### Results for crystals of space group P-3c1 that contain oxygen, mean nearest-neighbour distance, lattice parameter c and elastic constant C33

The table below lists mean nearest-neighbour distance, lattice parameter c and elastic constant C33 for 6 crystals of space group P-3c1 that contain oxygen, all calculated with MACE-MPA-0 in MACE.

```
crystal     mean nearest-neighbour distance (Å)   c (Å)  C33 (GPa)
MgSc2Si2O8                               1.7272  14.679     133.21
Sc2CdSi2O8                               1.7446  15.175     109.72
CaGa2Si2O8                               1.7230  15.229     143.38
CaSc2Si2O8                               1.7494  15.628     114.97
CaIn2Si2O8                               1.7566  15.651     112.13
BaSc2Si2O8                               1.7783  16.587     104.84
```

The highest elastic constant C33 in the table belongs to CaGa2Si2O8 at 143.38 GPa, and the lowest to BaSc2Si2O8 at 104.84 GPa. By and large, the elastic constant C33 is lower for crystals whose mean nearest-neighbour distance is larger. Not every crystal follows the trend. For CaSc2Si2O8 the mean nearest-neighbour distance is 1.7494 Å, larger than the 1.7446 Å of Sc2CdSi2O8, and still its elastic constant C33 (114.97 GPa) is higher than that of Sc2CdSi2O8 (109.72 GPa).